**Table of density, mean nearest-neighbour distance and minimum direct gap for crystals of three elements**

I ran r2SCAN+rVV10 calculations in VASP for 9 crystals of three elements. The table gives their density, mean nearest-neighbour distance and minimum direct gap.

| crystal | structure | density (g/cm³) | mean nearest-neighbour distance (Å) | minimum direct gap (eV) |
|---|---|---|---|---|
| Y2Ti2O7 | Fd-3m | 4.994 | 2.02 | 3.3 |
| ZnCdO2 | P-4m2 | 6.297 | 2.03 | 0.3 |
| Be4SeS3 | P-43m | 2.915 | 2.13 | 3.1 |
| LaSc3N4 | P-43m | 4.255 | 2.16 | 2.4 |
| TiAsCl | P3m1 | 4.074 | 2.51 | 1.2 |
| GaInSe2 | P-6m2 | 5.261 | 2.54 | 1.0 |
| Hf4SeS7 | P3m1 | 6.213 | 2.54 | 1.4 |
| PbSnS2 | P3m1 | 5.170 | 2.74 | 1.1 |
| TlCdCl3 | cubic perovskite | 5.131 | 2.79 | 3.5 |

There is no clear link between mean nearest-neighbour distance and density among these crystals. TiAsCl and Hf4SeS7 have nearly the same mean nearest-neighbour distance, 2.51 Å and 2.54 Å. Their density differs clearly, 4.074 g/cm³ against 6.213 g/cm³.